# Table of band gap and mean nearest-neighbour distance for sheets that contain bromine

Each row of the table is one of 13 sheets that contain bromine, with its band gap and mean nearest-neighbour distance as obtained from rev-vdW-DF2 calculations in VASP 6.6.1.

```
crystal                       form  band gap (eV)  mean nearest-neighbour distance (Å)
CoNiBr4                   2 layers           0.00                                 2.54
ZrPbBr6                   2 layers           2.63                                 2.69
TiMnS2Br2                 2 layers           0.00                                 2.46
La2GeBr2                  3 layers           0.41                                 3.07
GeIBr        turned 180°, I over I           1.91                                 2.90
FeNi2Br6                  2 layers           0.00                                 2.54
In2IBr                single layer           1.95                                 3.11
FeBr2                 single layer           0.00                                 2.60
CdBr2         parallel, Br over Cd           2.90                                 2.80
PbBr2      turned 180°, Br over Pb           2.65                                 3.06
CrGaS2Br2                 2 layers           0.39                                 2.45
AlCuPBr                   4 layers           0.00                                 2.37
CrCoS2Br2                 2 layers           0.00                                 2.35
```

A similar mean nearest-neighbour distance does not mean a similar band gap here. The mean nearest-neighbour distance is 3.07 Å for La2GeBr2 and 3.06 Å for PbBr2, while the band gap is 0.41 eV and 2.65 eV. Across most of the table, the crystals with a larger mean nearest-neighbour distance are also the ones with a larger band gap.

This does not hold for FeBr2 and CrGaS2Br2. Although FeBr2 has the larger mean nearest-neighbour distance of the two (2.60 Å against 2.45 Å), its band gap is smaller, at 0.00 eV against 0.39 eV. Among the crystals, 3 contain sulfur. Their mean band gap is 0.13 eV, compared with 1.24 eV for the remaining ones.